### Calculated volume per atom and lattice parameter c for crystals of space group Imma that contain tellurium

The 7 crystals of space group Imma that contain tellurium in the table come with their volume per atom and lattice parameter c. These are PET-MAD-S 1.6 results from UPET 0.3.1. Note on the mass column: these values come from the formulas, not from the calculations.

```json
[
  {"crystal": "HfSnTe2S2", "volume per atom (Å³)": 27.558, "mean atomic mass (u)": 102.8, "c (Å)": 10.3891},
  {"crystal": "TeSe", "volume per atom (Å³)": 27.577, "mean atomic mass (u)": 103.3, "c (Å)": 8.7387},
  {"crystal": "MgHgTe2", "volume per atom (Å³)": 27.702, "mean atomic mass (u)": 120.0, "c (Å)": 8.5991},
  {"crystal": "Pb2TeS", "volume per atom (Å³)": 31.117, "mean atomic mass (u)": 143.5, "c (Å)": 8.3070},
  {"crystal": "PtSnTe4", "volume per atom (Å³)": 31.588, "mean atomic mass (u)": 137.4, "c (Å)": 11.3899},
  {"crystal": "CdPbTe2", "volume per atom (Å³)": 31.613, "mean atomic mass (u)": 143.7, "c (Å)": 8.9604},
  {"crystal": "Pb2TeSe", "volume per atom (Å³)": 32.454, "mean atomic mass (u)": 155.2, "c (Å)": 9.0174}
]
```

The lattice parameter c ranges from 8.3070 Å for Pb2TeS to 11.3899 Å for PtSnTe4. In these crystals, lattice parameter c and volume per atom do not appear to be related in any clear way. Averaged over the 3 crystals that contain lead, the lattice parameter c is 8.7616 Å. For the rest it is 9.7792 Å.